The following table contains mean nearest-neighbour distance and surface energy for 9 films with (100) faces. The values were calculated with MACE at the MACE-MPA-0 level.

| crystal | crystal structure | film | mean nearest-neighbour distance (Å) | surface energy (J/m²) |
|---|---|---|---|---|
| NbSi2BiO8(100) | I-4m2 | 3.4 Å | 1.736 | 0.64 |
| VO2(100) | C2/m | 5.7 Å | 1.799 | 0.44 |
| MgTaNbO6(100) | P-42_1m | 7.1 Å | 1.933 | 0.88 |
| PdPtS2(100) | P2/m | 21.4 Å | 2.331 | 0.67 |
| AlGa2P3(100) | Cmc2_1 | 17.5 Å | 2.358 | 0.64 |
| YNi2Si2(100) | I4/mmm | 5.9 Å | 2.409 | 1.68 |
| FeNi4(100) | C2/m | 10.8 Å | 2.442 | 2.65 |
| VMnSi4(100) | C2/m | 11.3 Å | 2.446 | 1.53 |
| NiPtGe2(100) | Pmn2_1 | 3.6 Å | 2.462 | 0.92 |

Among the crystals listed, FeNi4(100) has the highest surface energy, at 2.65 J/m², and VO2(100) the lowest, at 0.44 J/m². Crystals with a higher surface energy tend to have a larger mean nearest-neighbour distance as well. An exception is formed by MgTaNbO6(100) and AlGa2P3(100): the surface energy of MgTaNbO6(100) (0.88 J/m²) is higher than that of AlGa2P3(100) (0.64 J/m²), yet its mean nearest-neighbour distance (1.933 Å) is smaller than that of AlGa2P3(100) (2.358 Å).